The values of maximum atomic spin moment, volume per atom and density in the table come from PBE calculations in Quantum ESPRESSO on 7 crystals of space group R3.

| crystal | max. spin moment of an atom (μB) | volume per atom (Å³) | density (g/cm³) |
|---|---|---|---|
| TiAl3O6 | 0.7 | 9.273 | 4.0 |
| Ti2ZnNiO6 | 1.5 | 10.431 | 5.0 |
| Cr2BiPO6 | 2.3 | 12.521 | 5.8 |
| BaSrLaRuO6 | 1.6 | 15.583 | 6.0 |
| Cr2BiAsO6 | 2.4 | 12.329 | 6.5 |
| Cr2BiSbO6 | 2.5 | 12.854 | 6.9 |
| Mn2BiSbO6 | 3.3 | 12.733 | 7.0 |

Of all entries, Mn2BiSbO6 has the largest maximum atomic spin moment, at 3.3 μB, and TiAl3O6 has the smallest, at 0.7 μB. Crystals with a larger maximum atomic spin moment mostly have a higher density as well. An exception is Cr2BiPO6, whose maximum atomic spin moment of 2.3 μB is larger than that of BaSrLaRuO6 (1.6 μB), while its density, 5.8 g/cm³, is lower than that of BaSrLaRuO6, 6.0 g/cm³. The 4 crystals that contain bismuth have a mean maximum atomic spin moment of 2.6 μB, the others one of 1.3 μB.

Measured volumes are usually a little smaller than those from PBE, and measured densities correspondingly a little higher. Some of these crystals exist only on paper, and calculations like these do not reveal whether every one of them can be made.